The table lists the density, Young's modulus and elastic constant C11 of 6 crystals with the fcc structure, all calculated with vdW-DF-C09 in SIESTA.

| crystal | density (g/cm³) | Young's modulus (GPa) | C11 (GPa) |
|---|---|---|---|
| Al | 2.70 | 87.5 | 116 |
| Ag | 10.66 | 90.8 | 132 |
| Pd | 12.17 | 146.5 | 243 |
| Co | 9.37 | 304.0 | 339 |
| Rh | 12.56 | 426.2 | 459 |
| Ir | 22.50 | 565.0 | 600 |

The highest density in the table belongs to Ir (22.50 g/cm³), the lowest to Al (2.70 g/cm³). In general, a higher Young's modulus goes with a higher density in this table. With a Young's modulus of 304.0 GPa, Co exceeds Ag (90.8 GPa) in this respect, yet the density of Co, 9.37 g/cm³, is lower than that of Ag, 10.66 g/cm³.